## Computed values of minimum direct gap and formation energy for crystals that contain germanium

I used VASP 6.6.1 with PBEsol to calculate the minimum direct gap and formation energy for 12 crystals that contain germanium. The table gives the values I obtained.

| crystal | minimum direct gap (eV) | formation energy (eV/atom) |
|---|---|---|
| Ca6GeO8 (Fm-3m) | 2.76 | -2.83 |
| Ca2TiGeO6 (P4/mmm) | 2.47 | -2.78 |
| Zr3GeO8 (R-3m) | 2.30 | -2.90 |
| ZrGeO3 (Pnma) | 2.16 | -2.43 |
| Si4GeC5 (I-4) | 1.97 | -0.14 |
| Zr2SiGeO8 (Pmmm) | 1.38 | -2.69 |
| Ti2GeSnO6 (Fm-3m) | 1.30 | -2.20 |
| Ti2SiGeO8 (C2/m) | 1.13 | -2.70 |
| MgCoGeO4 (Imma) | 0.77 | -1.77 |
| GeSe4C (C2/m) | 0.64 | 0.38 |
| Si3GeSnC3 (C2) | 0.37 | 0.25 |
| GeSnSeS (R3m) | 0.16 | -0.34 |

At the top of the range for formation energy is GeSe4C with 0.38 eV/atom, and at the bottom is Zr3GeO8 with -2.90 eV/atom. As far as I can see, the formation energy tends to be lower where the minimum direct gap is larger, with some exceptions.

An example that breaks the pattern is Si4GeC5 compared with Ti2SiGeO8. Its minimum direct gap (1.97 eV) is larger than that of Ti2SiGeO8 (1.13 eV), and still its formation energy (-0.14 eV/atom) is higher than the -2.70 eV/atom of Ti2SiGeO8. Averaged over the 8 crystals that contain oxygen, the formation energy is -2.54 eV/atom. For the remaining crystals the average is 0.04 eV/atom. Not all of these crystals are necessarily possible to make, and calculations like mine cannot show which are. Some exist only on paper.